Listed below are 9 crystals of space group P4/mmm together with their minimum optical phonon frequency, maximum zone-centre phonon frequency without LO shift and density of states near the Fermi level, as calculated in CP2K at the optB88-vdW level. The mean atomic mass in the table is not a calculated result. It follows directly from the chemical formula.

<table>
<tr><th>crystal</th><th>min. optical phonon at Γ (cm⁻¹)</th><th>mean atomic mass (u)</th><th>max. phonon at Γ, no LO shift (cm⁻¹)</th><th>DOS within 0.2 eV of the Fermi level (states/eV per atom)</th></tr>
<tr><td>LiCuH2</td><td>-408.20</td><td>18</td><td>942.5</td><td>0.059</td></tr>
<tr><td>CdPbS2</td><td>16.33</td><td>96</td><td>169.0</td><td>0.142</td></tr>
<tr><td>CdSnS2</td><td>38.67</td><td>74</td><td>172.4</td><td>0.177</td></tr>
<tr><td>TiAlPt2</td><td>74.09</td><td>116</td><td>319.7</td><td>0.755</td></tr>
<tr><td>Al2NiPt</td><td>91.74</td><td>77</td><td>370.5</td><td>0.383</td></tr>
<tr><td>HfWCN</td><td>93.50</td><td>97</td><td>582.1</td><td>0.521</td></tr>
<tr><td>ZnPt</td><td>144.35</td><td>130</td><td>192.5</td><td>0.231</td></tr>
<tr><td>ZrNbN2</td><td>152.99</td><td>53</td><td>488.6</td><td>0.462</td></tr>
<tr><td>AlGaCo2</td><td>173.73</td><td>54</td><td>342.5</td><td>0.543</td></tr>
</table>

The highest density of states near the Fermi level in the table belongs to TiAlPt2, at 0.755 states/eV per atom, and the lowest to LiCuH2, at 0.059 states/eV per atom. The minimum optical phonon frequency and the density of states near the Fermi level tend to rise together: a higher minimum optical phonon frequency mostly goes with a higher density of states near the Fermi level. The trend does not hold for ZnPt and TiAlPt2. Although the minimum optical phonon frequency of ZnPt is higher (144.35 cm⁻¹ against 74.09 cm⁻¹), its density of states near the Fermi level of 0.231 states/eV per atom is lower than the 0.755 states/eV per atom of TiAlPt2. Averaged over the 3 crystals that contain aluminium, the density of states near the Fermi level is 0.560 states/eV per atom. For the remaining crystals it is 0.265 states/eV per atom.

A word on the signs in the table: any negative frequency should be read as imaginary, which tells us the structure is unstable in this form.